Calculated maximum atomic spin moments for crystals that contain chromium

We run HSE03 calculations in VASP on 9 crystals that contain chromium and collect their maximum atomic spin moments in the table below. The structures we start from come out of an earlier relaxation with PBEsol, not with the method used here. We work out the mean atomic mass from the formula, so it isn't a result of the calculations.

```
crystal,structure,max. spin moment of an atom (μB),mean atomic mass (u)
CrAgTe2,P-3m1,3.559,104
Cr2CdTe4,spinel,3.278,104
HfCrAgS4,P2/m,3.049,67
CrTe,NiAs type,3.961,90
CrN,I4/mmm,2.692,33
CuCrO2,C2/m,2.870,37
ZnCr4FeS8,F-43m,3.485,42
Ti4Cr3N7,C2/m,2.740,32
Hf4Cr3N7,C2/m,3.284,69
```

Maximum atomic spin moment and mean atomic mass tend to move together here: a larger maximum atomic spin moment usually comes with a higher mean atomic mass. Take ZnCr4FeS8 and Cr2CdTe4. The maximum atomic spin moment of ZnCr4FeS8 is larger, 3.485 μB against 3.278 μB, but its mean atomic mass, 42 u, is lower than that of Cr2CdTe4, 104 u.